We used CP2K with PBE to calculate the distance to the site's neighbours, density of states near the Fermi level and change in volume per atom of 6 point defects in crystals that contain tellurium. The table shows the values.

| crystal | crystal structure | defect | mean distance to neighbours (Å) | DOS within 0.4 eV of the Fermi level (states/eV per atom) | change in volume (%) |
|---|---|---|---|---|---|
| ReTe2 | Pa-3 | 6.25% Bi | 2.8723 | 1.07 | 0.8 |
| Ti4TeS3 | P-6m2 | 25% W | 2.4407 | 0.82 | -1.3 |
| Ni5Te8 | P-3m1 | Zn-doped, cell of 26 atoms | 2.7685 | 0.65 | 0.7 |
| ReMoTe2S2 | Imm2 | Bi-doped, cell of 24 atoms | 2.8677 | 0.46 | 9.3 |
| GaInTe2 | P4/mmm | 12.5% Pb | 3.1480 | 0.43 | 1.1 |
| AgInTe2 | R3m | Mg-doped, cell of 28 atoms | 2.8533 | 0.22 | 1.0 |

At 3.1480 Å, the distance to the site's neighbours of GaInTe2 with 12.5% Pb is the largest in the set. The distance to the site's neighbours of Ti4TeS3 with 25% W is the smallest, at 2.4407 Å. The change in volume per atom tends to be larger in crystals whose distance to the site's neighbours is larger.

For ReTe2 with 6.25% Bi and Bi-doped ReMoTe2S2 the order is not as expected. ReTe2 with 6.25% Bi has a larger distance to the site's neighbours (2.8723 Å against 2.8677 Å) and a smaller change in volume per atom (0.8 % against 9.3 %). ReTe2 with 6.25% Bi and Bi-doped ReMoTe2S2 have nearly the same distance to the site's neighbours, 2.8723 Å and 2.8677 Å. Their changes in volume per atom differ clearly, 0.8 % against 9.3 %.